## Calculated elastic constant C33, elastic constant C12, shear modulus and elastic constant C13 of crystals of three elements

For each of 6 crystals of three elements, elastic constant C33, elastic constant C12, shear modulus and elastic constant C13 are given. These were obtained with SOGGA, run in VASP.

| crystal | C33 (GPa) | C12 (GPa) | shear modulus (GPa) | C13 (GPa) |
|---|---|---|---|---|
| Ti2Co3Ir3 (R-3m) | 557.96 | 185 | 153.0 | 142 |
| GaAgSe2 (I-42d) | 72.54 | 56 | 17.6 | 55 |
| LaLuO3 (P-6m2) | 335.16 | 95 | 39.6 | 54 |
| LaScO3 (P-6m2) | 344.80 | 105 | 37.9 | 53 |
| InAgSe2 (I-42d) | 65.83 | 51 | 13.9 | 50 |
| AgInTe2 (I-42d) | 57.74 | 40 | 14.4 | 40 |

A tendency is seen: as the elastic constant C13 rises, the elastic constant C33 mostly rises with it. Against this trend, the elastic constant C33 of GaAgSe2 (72.54 GPa) is lower than that of LaScO3 (344.80 GPa), even though the elastic constant C13 of GaAgSe2 (55 GPa) is higher than that of LaScO3 (53 GPa).